For 13 point defects in crystals that contain oxygen, the gap between filled and empty levels, defect formation energy and outward shift of the neighbours were calculated with PBEsol using Quantum ESPRESSO, and the results are collected in the table below.

```
crystal    crystal structure                                                                       defect  gap between filled and empty levels (eV)  defect formation energy (eV)  mean outward shift of neighbours (Å)
ScZnInO4                 R3m                                                 Zn vacancy, cell of 27 atoms                                     0.071                          5.84                                  0.24
ZnCd5O6                P-3m1                            Zn-on-Cd antisite (site 2 of 3), cell of 36 atoms                                     0.000                         -0.35                                 -0.14
ZnCdO2                   R3m                                                 Cd vacancy, cell of 27 atoms                                     0.000                          4.62                                  0.02
AlGaIn2O6              P-6m2                                   O vacancy (next to 1 Al), cell of 29 atoms                                     0.516                          4.73                                  0.17
MgZn2O3                P-3m1  Mg-on-Zn antisite, +3% biaxial strain in the (0001) plane, cell of 24 atoms                                     1.873                         -2.83                                 -0.02
TiZnO3                   R-3                                                 Ti vacancy, cell of 39 atoms                                     0.000                         14.35                                  0.23
Ta2O5                   C2/c                                    O vacancy (site 3 of 3), cell of 27 atoms                                     0.476                          2.39                                  0.00
MgZnO2                  R-3m                                          Mg-on-Zn antisite, cell of 28 atoms                                     2.741                         -2.87                                 -0.02
Cr2CoO4               spinel                                                 Co vacancy, cell of 27 atoms                                     0.000                          0.20                                  0.10
Zn2Co3O8              P6_3mc                                                 Co vacancy, cell of 25 atoms                                     0.000                          6.43                                  0.17
WO3                   P4/nmm                                    O vacancy (next to 1 W), cell of 31 atoms                                     0.000                          3.88                                  0.37
KTaO3       cubic perovskite                                                  K vacancy, cell of 34 atoms                                     0.000                          4.48                                  0.03
ScGaIn2O6                 R3                                          In-on-Ga antisite, cell of 40 atoms                                     2.425                          0.74                                  0.11
```

On balance, a higher defect formation energy goes with a larger outward shift of the neighbours in this set. The Co vacancy in Zn2Co3O8 and the O vacancy in WO3 illustrate an exception: the defect formation energy of the Co vacancy in Zn2Co3O8 (6.43 eV) is higher than that of the O vacancy in WO3 (3.88 eV), but the outward shift of the neighbours of the Co vacancy in Zn2Co3O8 (0.17 Å) is smaller than that of the O vacancy in WO3 (0.37 Å). Another exception is found in the Cd vacancy in ZnCdO2 and the In-on-Ga antisite in ScGaIn2O6. Although the Cd vacancy in ZnCdO2 has the higher defect formation energy, at 4.62 eV compared with 0.74 eV, its outward shift of the neighbours is smaller, being 0.02 Å against 0.11 Å for the In-on-Ga antisite in ScGaIn2O6. At 14.35 eV, the defect formation energy of the Ti vacancy in TiZnO3 exceeds that of every other entry, and at -2.87 eV, the defect formation energy of the Mg-on-Zn antisite in MgZnO2 is below all the rest.

Energies are quoted for neutral defects and refer to atoms being exchanged with the pure elements.